The table below lists the calculated mean nearest-neighbour distance, formation energy and effective hole mass of 10 crystals of space group Pmn2_1. All values were obtained with r2SCAN in VASP.

| crystal | mean nearest-neighbour distance (Å) | formation energy (eV/atom) | hole mass (mₑ) |
|---|---|---|---|
| Bi2Se2ICl | 2.848 | −0.65 | 1.7 |
| Cu2HgSiTe4 | 2.586 | −0.15 | 0.2 |
| Al2SbAs | 2.510 | −0.42 | 0.3 |
| CuAgSb2S4 | 2.378 | −0.28 | 0.8 |
| GaAlP2 | 2.364 | −0.63 | 0.3 |
| InBAsP | 2.131 | −0.09 | 0.2 |
| YTi2CuO6 | 1.930 | −3.05 | 4.3 |
| ZrSiO4 | 1.859 | −3.13 | 1.8 |
| NbVO5 | 1.767 | −2.69 | 2.1 |
| B2PN | 1.682 | −0.39 | 0.4 |

A larger effective hole mass usually goes along with a lower formation energy, although the pattern is not strict. The tendency does not hold everywhere. For CuAgSb2S4, the effective hole mass is 0.8 mₑ, above the 0.3 mₑ of GaAlP2, but the formation energy of CuAgSb2S4, −0.28 eV/atom, is higher than that of GaAlP2, −0.63 eV/atom. Averaged over the 3 crystals that contain oxygen, the effective hole mass is 2.7 mₑ. For the remainder, the average is 0.6 mₑ.